The table lists mean nearest-neighbour distance and Young's modulus for 17 crystals that contain indium, calculated with PBEsol in the unnamed plane-wave code.

```
crystal        structure  mean nearest-neighbour distance (Å)  Young's modulus (GPa)
LiInTe2             R-3m                                 2.97                     51
In2SeS            P4/mmm                                 2.84                     56
InPd7              Fm-3m                                 2.77                    150
GaInCdTe4            I-4                                 2.69                     41
InAgTeSe            Pmm2                                 2.65                     38
GaIn3Sb2P2           R3m                                 2.57                     69
GaInAs2              R3m                                 2.50                     82
Zn3In3As2PTe3         Cm                                 2.49                     66
AlGaInAs3             Cm                                 2.48                     90
InCuSeS               Cc                                 2.36                     66
In2NiS4           spinel                                 2.33                     69
ScInN2            P4/mmm                                 2.27                    300
In4C3               R-3m                                 2.22                    143
Ga3InAs2N2          P3m1                                 2.16                     98
AlIn4N5              R3m                                 2.07                    153
ZnAlInO4            Imma                                 1.97                    203
Al3GaInN5            R3m                                 1.92                    239
```

The table shows a tendency toward a lower Young's modulus in crystals with a larger mean nearest-neighbour distance. InPd7 and InCuSeS depart from this. The mean nearest-neighbour distance of InPd7 is larger (2.77 Å against 2.36 Å), but its Young's modulus is higher (150 GPa against 66 GPa). Mean nearest-neighbour distance: maximum 2.97 Å (LiInTe2), minimum 1.92 Å (Al3GaInN5).